Calculations with PBE in the unnamed code gave the distance to the site's neighbours and substitution energy of 17 point defects in crystals that contain tin, which the table reports.

```
crystal       crystal structure                             defect  mean distance to neighbours (Å)  substitution energy (eV)
Ti3SnS8                       –  Bi-doped, sheet, cell of 36 atoms                             2.75                       3.9
Si4Ge5Sn                  I-4m2          B-doped, cell of 30 atoms                             2.15                       0.9
TiSnSe3S                      –  As-doped, sheet, cell of 36 atoms                             2.45                       0.8
SnS2                      Fd-3m         In-doped, cell of 24 atoms                             2.66                       0.8
Si4GeSn3                     Cm         Sb-doped, cell of 32 atoms                             2.72                       0.6
ZrPdSn             half-Heusler          P-doped, cell of 24 atoms                             2.66                       0.6
SiGe4Sn3                     Cm         Bi-doped, cell of 32 atoms                             2.83                       0.5
Sn4As3                     R-3m         Cd-doped, cell of 28 atoms                             2.82                       0.2
Sr4Sn2BiSbP4               I4mm         Ca-doped, cell of 24 atoms                             3.11                       0.1
Si5Ge3Sn6                    Cm         Al-doped, cell of 28 atoms                             2.65                       0.0
Mg6AlSn                   P-6m2         Cd-doped, cell of 24 atoms                             3.14                       0.0
InAg6Sn                    Pmm2         Hg-doped, cell of 32 atoms                             3.06                       0.0
Ni2CuSn                    Amm2         Ge-doped, cell of 32 atoms                             2.61                      -0.1
NaLiSn4As4                 P2/m         Sb-doped, cell of 30 atoms                             2.70                      -0.1
Si3Ge5Sn2                   R3m         Al-doped, cell of 30 atoms                             2.51                      -0.2
SnSO                      P2_13          F-doped, cell of 48 atoms                             2.35                      -1.2
SiGe2Sn3N8                   Pm          V-doped, cell of 42 atoms                             1.88                      -2.2
```

Within this table, knowing the substitution energy of a crystal does not indicate its distance to the site's neighbours. The 6 crystals that contain germanium have a mean distance to the site's neighbours of 2.46 Å, the others a mean of 2.76 Å. Cd-doped Mg6AlSn shows the largest distance to the site's neighbours in the table, 3.14 Å. The smallest distance to the site's neighbours, 1.88 Å, belongs to V-doped SiGe2Sn3N8.

Only neutral defects are considered. Atoms removed or added are exchanged with the pure elements.